## Formation energy and effective electron mass of crystals that contain oxygen

The table lists formation energy and effective electron mass for 8 crystals that contain oxygen, calculated with r2SCAN in the unnamed plane-wave code.

<table>
<tr><th>crystal</th><th>formation energy (eV/atom)</th><th>electron mass (mₑ)</th></tr>
<tr><td>CaZn5O6 (P3m1)</td><td>−1.812</td><td>0.2</td></tr>
<tr><td>TiSnPb2O6 (P4/mmm)</td><td>−2.031</td><td>0.3</td></tr>
<tr><td>ScGa4In3O12 (C2/m)</td><td>−2.212</td><td>0.3</td></tr>
<tr><td>CaAlNO (Pmc2_1)</td><td>−2.220</td><td>0.4</td></tr>
<tr><td>HfSi4Ge3O16 (P1)</td><td>−2.571</td><td>0.6</td></tr>
<tr><td>TaGaO4 (P2/c)</td><td>−2.687</td><td>0.9</td></tr>
<tr><td>RbTaO3 (Amm2)</td><td>−2.833</td><td>0.5</td></tr>
<tr><td>Ca2HfSnO6 (C2/m)</td><td>−3.057</td><td>0.5</td></tr>
</table>

Crystals with a higher formation energy tend to have a smaller effective electron mass, though not in every case. The tendency does not hold for TaGaO4 and Ca2HfSnO6. Although the formation energy of TaGaO4 is higher (−2.687 eV/atom compared with −3.057 eV/atom), its effective electron mass of 0.9 mₑ is larger than the 0.5 mₑ of Ca2HfSnO6. Of all the entries, CaZn5O6 reaches the highest formation energy and Ca2HfSnO6 the lowest, with −1.812 eV/atom and −3.057 eV/atom respectively.